# Summary: band gaps of crystals of space group P4/mmm that contain oxygen

Using Quantum ESPRESSO with AM05, I calculated the band gaps of 6 crystals of space group P4/mmm that contain oxygen, and these are the values. Before these calculations, the structures were relaxed with PBE. I list the mean atomic mass for reference. It comes from the formula, not from the calculations.

```
crystal    mean atomic mass (u)  band gap (eV)
Ba2ZrHfO6                  64.0           3.30
Mg2ZrHfO6                  41.4           0.77
SrCaTi2O6                  31.9           1.82
Sr2TiNbO6                  41.2           0.00
Sr2ZrHfO6                  54.1           3.45
Ca2ZrHfO6                  44.6           3.43
```

The mean atomic mass and the band gap tend to go together: a higher mean atomic mass mostly comes with a larger band gap. Ba2ZrHfO6 and Sr2ZrHfO6 go against this. Ba2ZrHfO6 has the higher mean atomic mass of the two (64.0 u against 54.1 u), but its band gap of 3.30 eV is smaller than the 3.45 eV of Sr2ZrHfO6.